The table lists effective hole mass and band gap for 8 crystals of space group R3m. All values were calculated with PBE in GPAW. Some of these crystals exist only on paper, and calculations like these cannot show which ones can be made.

```
crystal,hole mass (mₑ),band gap (eV)
Li4CuAgP2,0.2,0.63
HfZnP2,0.6,0.52
NaAgIBr,0.9,1.93
KAgIBr,0.9,2.13
RbAgIBr,0.9,2.10
Ag3TeS3Cl,1.0,1.07
MgHfTiPbO6,1.7,2.73
Si2GeSnO8,2.5,3.02
```

As a rule, the entries with a larger band gap are also those with a larger effective hole mass. The trend does not hold for KAgIBr and Ag3TeS3Cl. Although the band gap of KAgIBr is larger (2.13 eV versus 1.07 eV), its effective hole mass is smaller (0.9 mₑ versus 1.0 mₑ). A mean effective hole mass of 0.8 mₑ holds for the 5 crystals that contain silver, against 1.6 mₑ for the rest. The largest effective hole mass in the table belongs to Si2GeSnO8, at 2.5 mₑ, and the smallest to Li4CuAgP2, at 0.2 mₑ.